**Volume per atom and density across crystals of three elements**

For 9 crystals of three elements, I give the volume per atom and density below. These are calculated values, obtained with rigid-ion Morse as implemented in LAMMPS. I took the mean atomic mass from the formula, not from the calculations.

<table>
<tr><th>crystal</th><th>volume per atom (Å³)</th><th>mean atomic mass (u)</th><th>density (g/cm³)</th></tr>
<tr><td>Mg2TiO4 (P4_122)</td><td>10.98</td><td>22.9</td><td>3.47</td></tr>
<tr><td>TiCoO3 (R-3)</td><td>10.60</td><td>31.0</td><td>4.85</td></tr>
<tr><td>Mg2Zr3O8 (P6_3mc)</td><td>12.76</td><td>34.6</td><td>4.51</td></tr>
<tr><td>ZrGeO4 (Pmmm)</td><td>11.25</td><td>38.0</td><td>5.61</td></tr>
<tr><td>MnZnO2 (P-6m2)</td><td>11.85</td><td>38.1</td><td>5.33</td></tr>
<tr><td>GeSnO4 (I4_1/a)</td><td>10.88</td><td>42.6</td><td>6.49</td></tr>
<tr><td>Zr3SnO8 (Immm)</td><td>12.60</td><td>43.4</td><td>5.71</td></tr>
<tr><td>ZrSnO4 (Pmmm)</td><td>12.42</td><td>45.7</td><td>6.11</td></tr>
<tr><td>Ba3Sc2O6 (I4/mmm)</td><td>16.92</td><td>54.4</td><td>5.33</td></tr>
</table>

The highest density in the table belongs to GeSnO4, at 6.49 g/cm³, and the lowest to Mg2TiO4, at 3.47 g/cm³. Crystals with a higher mean atomic mass mostly have a higher density as well, though not in every case. Compare Ba3Sc2O6 with GeSnO4: Ba3Sc2O6 has the higher mean atomic mass (54.4 u versus 42.6 u), but a density (5.33 g/cm³) that is lower than that of GeSnO4 (6.49 g/cm³). Although its atoms are heavier, Ba3Sc2O6 is less dense than GeSnO4 because they take up more room: 16.92 Å³ per atom against 10.88 Å³. Density is mean atomic mass over volume per atom, so this accounts for the difference. Averaged over the 3 crystals that contain tin, the density is 6.10 g/cm³, against 4.85 g/cm³ for the rest.